## Calculated volume per atom and formation energy of crystals of space group Cmmm

The following table contains the volume per atom and formation energy of 14 crystals of space group Cmmm. All values are calculated, using LDA in VASP.

| crystal | volume per atom (Å³) | formation energy (eV/atom) |
|---|---|---|
| Nb2O5 | 13.486 | -3.03 |
| TaNbO4 | 11.634 | -2.92 |
| ZrGe3O8 | 10.046 | -2.44 |
| Sc7AlN8 | 10.606 | -2.19 |
| Sc7InN8 | 11.091 | -2.02 |
| SiPbO4 | 10.581 | -1.98 |
| ZrHfCo4Si4 | 12.808 | -0.90 |
| Hf4Si3Ge | 16.911 | -0.54 |
| Co3RuSi8 | 12.884 | -0.53 |
| TaNbW2Se8 | 21.599 | -0.41 |
| In3Ni2Au | 17.862 | -0.24 |
| Na3Pb2 | 28.556 | -0.15 |
| Ag3Pd | 15.500 | -0.04 |
| Ag3Pt | 15.619 | -0.01 |

Of the crystals in the table, Na3Pb2 has the largest volume per atom (28.556 Å³) and ZrGe3O8 the smallest (10.046 Å³). There is a general tendency for the formation energy to be higher in crystals whose volume per atom is larger. Comparing Nb2O5 with SiPbO4 gives a counterexample. The volume per atom is larger for Nb2O5 (13.486 Å³ against 10.581 Å³), while the formation energy is lower (-3.03 eV/atom against -1.98 eV/atom). Another exception concerns TaNbW2Se8 and Ag3Pd. Of the two, TaNbW2Se8 has the larger volume per atom, 21.599 Å³ as opposed to 15.500 Å³. Its formation energy, however, is lower than that of Ag3Pd, at -0.41 eV/atom against -0.04 eV/atom. The 4 crystals that contain oxygen have a mean volume per atom of 11.437 Å³, the remaining ones a mean of 16.344 Å³.